Table of mean nearest-neighbour distance, electron affinity and minimum direct gap for single layers

So far I have finished 14 single layers. The table shows their mean nearest-neighbour distance, electron affinity and minimum direct gap, all calculated with r2SCAN in the unnamed code.

```
crystal       mean nearest-neighbour distance (Å)  electron affinity (eV)  minimum direct gap (eV)
HfTiS4                                       2.46                   5.689                    0.748
InTe                                         2.82                   3.765                    1.926
Pb2BrN                                       2.45                   4.714                    1.385
HfTiSe4                                      2.59                   5.395                    0.231
Ge3BiSb5Te12                                 2.98                   4.152                    1.005
Ta2NiO5                                      1.91                   5.379                    0.605
MgHgBr4                                      2.72                   4.791                    2.594
BiSbTe2Se                                    2.98                   4.402                    1.150
GaInTe2                                      2.65                   3.834                    1.752
Hf3SnS8                                      2.55                   6.353                    0.518
Y2Se2O                                       2.51                   4.422                    0.468
WMoSe4                                       2.54                   3.888                    1.561
BiTeCl                                       2.70                   4.133                    2.274
MgI2                                         2.75                   2.361                    4.500
```

I find the largest minimum direct gap for MgI2, at 4.500 eV, and the smallest minimum direct gap for HfTiSe4, at 0.231 eV. On the whole, a smaller electron affinity is mostly found in the crystals whose minimum direct gap is larger.

I note an exception in MgHgBr4 compared with Ge3BiSb5Te12: its minimum direct gap is larger (2.594 eV versus 1.005 eV), while its electron affinity is larger (4.791 eV versus 4.152 eV). I see a further case with HfTiS4 and Y2Se2O: HfTiS4 has the larger minimum direct gap (0.748 eV, compared with 0.468 eV for Y2Se2O), but its electron affinity is larger, at 5.689 eV against 4.422 eV. Among the crystals that contain hafnium, 3 in all, the minimum direct gap averages 0.499 eV, against 1.747 eV for the others.